## Calculated ionisation energy and electron affinity of sheets that contain sulfur

This table gives ionisation energy and electron affinity for 8 sheets that contain sulfur. They were computed in PySCF 2.15.1 at the PBE level.

```json
[
  {"crystal": "ZrHfSn4S12", "ionisation energy (eV)": 6.8, "electron affinity (eV)": 5.79},
  {"crystal": "HfS2", "ionisation energy (eV)": 6.6, "electron affinity (eV)": 5.22},
  {"crystal": "MoS2", "ionisation energy (eV)": 5.9, "electron affinity (eV)": 4.29},
  {"crystal": "TaRhS4", "ionisation energy (eV)": 6.0, "electron affinity (eV)": 5.47},
  {"crystal": "Bi2Se2S", "ionisation energy (eV)": 6.0, "electron affinity (eV)": 5.07},
  {"crystal": "Bi2S3", "ionisation energy (eV)": 6.7, "electron affinity (eV)": 5.57},
  {"crystal": "SiPS3", "ionisation energy (eV)": 5.7, "electron affinity (eV)": 4.18},
  {"crystal": "Hf3SeS5", "ionisation energy (eV)": 6.4, "electron affinity (eV)": 5.16}
]
```

- The electron affinity is largest for ZrHfSn4S12 (5.79 eV) and smallest for SiPS3 (4.18 eV).
- Crystals with a higher ionisation energy mostly have a larger electron affinity as well.
- Hf3SeS5 and TaRhS4 go against this tendency. The ionisation energy of Hf3SeS5 is higher (6.4 eV against 6.0 eV), yet its electron affinity is smaller: 5.16 eV against 5.47 eV.